We calculate the net spin moment per atom and degree of spin polarisation near the Fermi level of 7 crystals of space group Fm-3m. We use r2SCAN+rVV10 and run the calculations in the unnamed plane-wave code. The table below shows the results. No calculation gives the mean atomic mass. We take it from the formula.

| crystal | net moment per atom (μB) | degree of spin polarisation (%) | mean atomic mass (u) |
|---|---|---|---|
| MnFe7 | 2.92 | 63.7 | 55.7 |
| Fe7Co | 2.67 | 72.0 | 56.2 |
| Fe7Ru | 2.66 | 53.1 | 61.5 |
| Fe7Cu | 2.42 | 69.1 | 56.8 |
| CoSnF6 | 0.38 | 100.0 | 36.5 |
| Lu2ZrCoO6 | 0.30 | 97.2 | 59.6 |
| Ba2TaRuO6 | 0.10 | 99.8 | 65.3 |

The table shows a trend. The degree of spin polarisation near the Fermi level is usually lower in crystals whose net spin moment per atom is larger. An exception is MnFe7 against Fe7Ru: MnFe7 has the larger net spin moment per atom of the two (2.92 μB against 2.66 μB), yet its degree of spin polarisation near the Fermi level of 63.7 % is higher than that of Fe7Ru (53.1 %).

Group the crystals. Those that contain iron (4 of them) average 64.5 % in degree of spin polarisation near the Fermi level. The remaining ones average 99.0 %. Fe7Ru shows the lowest degree of spin polarisation near the Fermi level, 53.1 %. CoSnF6 shows the highest, 100.0 %. A similar net spin moment per atom does not mean a similar degree of spin polarisation near the Fermi level. Fe7Co has 2.67 μB and Fe7Ru has 2.66 μB, but the degree of spin polarisation near the Fermi level is 72.0 % for Fe7Co and 53.1 % for Fe7Ru.